# Data brief: maximum zone-centre phonon frequency without LO shift, mean nearest-neighbour distance and minimum optical phonon frequency of crystals that contain phosphorus

The table lists maximum zone-centre phonon frequency without LO shift, mean nearest-neighbour distance and minimum optical phonon frequency for 10 crystals that contain phosphorus. All values were calculated with LDA in CP2K.

| crystal | max. phonon at Γ, no LO shift (cm⁻¹) | mean nearest-neighbour distance (Å) | min. optical phonon at Γ (cm⁻¹) |
|---|---|---|---|
| Zn2HgSbP (P4mm) | 257.9 | 2.584 | 22 |
| Ca2PCl (P3m1) | 280.1 | 2.759 | 107 |
| In2AsP (R3m) | 311.2 | 2.553 | 47 |
| Ga4BiSb2P (I-4) | 336.2 | 2.477 | 55 |
| Ga3BiSbP (P3m1) | 339.2 | 2.500 | 34 |
| ZnPbP2 (I-42d) | 351.0 | 2.397 | 65 |
| Sn3P4 (P6_3/m) | 379.2 | 2.490 | -141 |
| AlSb2P3 (I-4m2) | 433.0 | 2.489 | -37 |
| SnP2 (P2_1/m) | 457.7 | 2.302 | 36 |
| Ga3P2N (P3m1) | 585.7 | 2.142 | 71 |

Sorting by maximum zone-centre phonon frequency without LO shift roughly reverses the order by mean nearest-neighbour distance. The crystals with a higher maximum zone-centre phonon frequency without LO shift mostly show a smaller mean nearest-neighbour distance. Sn3P4 goes against this trend. Its maximum zone-centre phonon frequency without LO shift is higher than that of Ga4BiSb2P, 379.2 cm⁻¹ against 336.2 cm⁻¹. Yet its mean nearest-neighbour distance is larger, 2.490 Å against 2.477 Å. The tendency also breaks for AlSb2P3 and ZnPbP2. AlSb2P3 leads in maximum zone-centre phonon frequency without LO shift with 433.0 cm⁻¹ to 351.0 cm⁻¹. Its mean nearest-neighbour distance of 2.489 Å is nonetheless larger than the 2.397 Å found for ZnPbP2. For mean nearest-neighbour distance, Ca2PCl leads with 2.759 Å. Ga3P2N comes last with 2.142 Å. Read negative phonon frequencies in the table as imaginary frequencies. Their presence means that the structure is not stable in this form.